**Computed formation energy, mean nearest-neighbour distance, density and density of states near the Fermi level for crystals of space group I-4m2 that contain tin**

The table below gives formation energy, mean nearest-neighbour distance, density and density of states near the Fermi level for 8 crystals of space group I-4m2 that contain tin. All values were obtained from PBE calculations carried out in VASP.

| crystal | formation energy (eV/atom) | mean nearest-neighbour distance (Å) | density (g/cm³) | DOS within 0.2 eV of the Fermi level (states/eV per atom) |
|---|---|---|---|---|
| SnPb | 0.11 | 3.17 | 8.8 | 0.58 |
| SrZnPdSn2 | -0.51 | 2.89 | 6.7 | 0.37 |
| SnAs2Te2S2 | 0.13 | 2.73 | 5.4 | 0.60 |
| LaFePtSn2 | -0.49 | 2.81 | 9.1 | 0.86 |
| Ge3SnPb2 | 0.18 | 2.75 | 6.4 | 0.16 |
| SnSb | 0.04 | 3.13 | 6.8 | 0.53 |
| GeSn | 0.16 | 2.88 | 6.7 | 0.46 |
| In2SnTe2S2 | -0.22 | 2.72 | 5.6 | 0.26 |

The values of the mean nearest-neighbour distance span a range between In2SnTe2S2, at 2.72 Å, and SnPb, at 3.17 Å. Crystals with a larger mean nearest-neighbour distance tend to have a higher density as well, although the trend is not strict. Compared with LaFePtSn2, SrZnPdSn2 has a larger mean nearest-neighbour distance (2.89 Å versus 2.81 Å) but a density that is lower (6.7 g/cm³ versus 9.1 g/cm³), contrary to the general tendency. PBE usually gives volumes slightly larger than measured ones, and so densities that are slightly too low.